Band gaps across crystals that contain caesium

The table below lists the band gaps of 15 crystals that contain caesium, calculated with LAK in VASP. Before these calculations were made, the crystal structures had been relaxed with a different method, PBEsol. The mean atomic mass listed in the table follows from the formula of each crystal and does not depend on the calculations.

<table>
<tr><th>crystal</th><th>band gap (eV)</th><th>mean atomic mass (u)</th></tr>
<tr><td>Cs4Au7Sn2 (R-3m)</td><td>0.0</td><td>165.22</td></tr>
<tr><td>Cs2Se (P6_3/mmc)</td><td>2.6</td><td>114.93</td></tr>
<tr><td>CsLaHf2Se6 (P-6m2)</td><td>0.0</td><td>110.26</td></tr>
<tr><td>Cs2ICl (P4/mmm)</td><td>4.6</td><td>107.04</td></tr>
<tr><td>CsKPb2Br6 (Amm2)</td><td>2.6</td><td>106.58</td></tr>
<tr><td>CsBr (rock salt)</td><td>4.8</td><td>106.41</td></tr>
<tr><td>CsPbCl3 (cubic perovskite)</td><td>2.6</td><td>89.29</td></tr>
<tr><td>Cs4As3Cl3 (Cm)</td><td>0.6</td><td>86.28</td></tr>
<tr><td>Cs2HgF4 (I4/mmm)</td><td>2.7</td><td>77.49</td></tr>
<tr><td>Cs2WCl6 (Fm-3m)</td><td>0.0</td><td>73.60</td></tr>
<tr><td>CsYCdN2 (P222)</td><td>0.7</td><td>72.45</td></tr>
<tr><td>Cs2AgSbCl6 (Fm-3m)</td><td>1.8</td><td>70.81</td></tr>
<tr><td>Cs3TaO8 (I-42m)</td><td>4.1</td><td>58.97</td></tr>
<tr><td>Cs3P2Cl9 (P-3m1)</td><td>2.2</td><td>55.69</td></tr>
<tr><td>CsMoH3 (cubic perovskite)</td><td>0.0</td><td>46.38</td></tr>
</table>

Within this set of crystals, the mean atomic mass and the band gap vary without any clear connection between them. The crystals Cs2ICl and CsKPb2Br6 have nearly the same mean atomic mass, 107.04 u and 106.58 u, yet their band gap differs clearly, at 4.6 eV for Cs2ICl and 2.6 eV for CsKPb2Br6.